The unnamed code was used with PBE to calculate the density and band gap of 9 crystals that contain sulfur. The table gives the results. The mean atomic mass comes from the formula alone. No calculation is needed for it. Band gaps calculated with PBE are usually smaller than measured ones.

| crystal | structure | density (g/cm³) | mean atomic mass (u) | band gap (eV) |
|---|---|---|---|---|
| Hf7S | P-3m1 | 12.3 | 160.2 | 0.0 |
| Bi3S | Fm-3m | 10.0 | 164.8 | 0.0 |
| HgS3 | Fm-3m | 6.7 | 74.2 | 0.0 |
| Nb2BS | P6_3/mmc | 6.7 | 57.2 | 0.0 |
| Sn2PbS3 | P1 | 5.5 | 90.1 | 0.8 |
| Sn4SeS3 | P4/mmm | 5.2 | 81.2 | 0.1 |
| BaS | rock salt | 4.2 | 84.7 | 2.2 |
| Mg3CdS4 | I4/mmm | 3.5 | 39.2 | 0.9 |
| CsHS | I4/m | 3.4 | 55.3 | 3.4 |

Where the density is higher, the band gap is mostly smaller. Check Sn2PbS3 and Sn4SeS3 for yourself. Sn2PbS3 has the higher density (5.5 g/cm³, against 5.2 g/cm³ for Sn4SeS3), yet its band gap (0.8 eV) is larger than that of Sn4SeS3 (0.1 eV).